**Table of outward shift of the neighbours, maximum shift of a host atom and defect formation energy for chlorine vacancies in crystals that contain chlorine**

This table reports the outward shift of the neighbours, maximum shift of a host atom and defect formation energy of 17 chlorine vacancies in crystals that contain chlorine, calculated with MACE-MPA-0 using MACE 0.3.16.

```
crystal      crystal structure                                                                                                     defect  mean outward shift of neighbours (Å)  max. shift of a host atom (Å)  defect formation energy (eV)
BaHfCCl                    R3m                                                                               Cl vacancy, cell of 27 atoms                                  0.00                            0.0                           3.9
Ca3PCl3                  Pm-3m                                                                               Cl vacancy, cell of 27 atoms                                  0.12                            0.1                           4.3
Ca3AsCl3                 Pm-3m                                                                               Cl vacancy, cell of 27 atoms                                  0.13                            0.1                           4.4
PbCl2                 fluorite                                                                               Cl vacancy, cell of 23 atoms                                  0.11                            0.2                           2.6
BaCl2                     Pnma                                                                Cl vacancy (12-fold site), cell of 23 atoms                                 -0.06                            0.2                           3.8
Li6MgCl8                 Fm-3m                                                                 Cl vacancy (6-fold site), cell of 29 atoms                                  0.19                            0.2                           3.4
Cs2Rb2BrCl3               Pmm2  Cl vacancy (next to 2 Br, 4 Cl, 4 Cs and 4 Rb), +0.8% biaxial strain in the (100) plane, cell of 31 atoms                                 -0.03                            0.2                           3.4
Cd2HgCl6                     –                                                         Cl vacancy (next to 3 Cd), sheet, cell of 26 atoms                                  0.27                            0.3                           2.3
Cs2LiYCl6                Fm-3m                                                                               Cl vacancy, cell of 29 atoms                                  0.15                            0.3                           3.6
YClO                    P4/nmm                                                                               Cl vacancy, cell of 23 atoms                                 -0.06                            0.3                           3.0
AlCl3                        –                                                                        Cl vacancy, sheet, cell of 31 atoms                                  0.31                            0.3                           0.4
Mg2CdPI2Cl              P4/mmm                                                                               Cl vacancy, cell of 27 atoms                                  0.37                            0.4                           2.6
NaAg3Br2Cl2               P4mm                                                       Cl vacancy (next to 2 Ag and 4 Na), cell of 31 atoms                                  0.15                            0.4                           2.6
NaMnCl3                    R-3                                                                               Cl vacancy, cell of 29 atoms                                  0.36                            0.6                           2.8
LiAgCl2                   P3m1                                                       Cl vacancy (next to 3 Ag and 1 Li), cell of 35 atoms                                 -0.42                            0.8                           2.2
ThCl4                 I4_1/amd                                                                               Cl vacancy, cell of 29 atoms                                 -0.29                            1.5                           2.6
CsRbCl2O6                  R3m                                                                 Cl vacancy (site 2 of 2), cell of 29 atoms                                 -0.51                            1.6                           1.5
```

Crystals with a larger maximum shift of a host atom tend to have a lower defect formation energy. An exception is the Cl vacancy in ThCl4: its maximum shift of a host atom (1.5 Å) is larger than that of the Cl vacancy in AlCl3 (0.3 Å), yet its defect formation energy, 2.6 eV, is higher than that of the Cl vacancy in AlCl3 (0.4 eV). The Cl vacancy in NaMnCl3 and the Cl vacancy in Cd2HgCl6 provide a further exception: with 0.6 Å, the maximum shift of a host atom of the Cl vacancy in NaMnCl3 is larger than the 0.3 Å of the Cl vacancy in Cd2HgCl6, while the defect formation energy of the Cl vacancy in NaMnCl3, at 2.8 eV, is higher than that of the Cl vacancy in Cd2HgCl6 (2.3 eV). Only neutral defects are considered here, and the atoms involved are exchanged with the pure elements.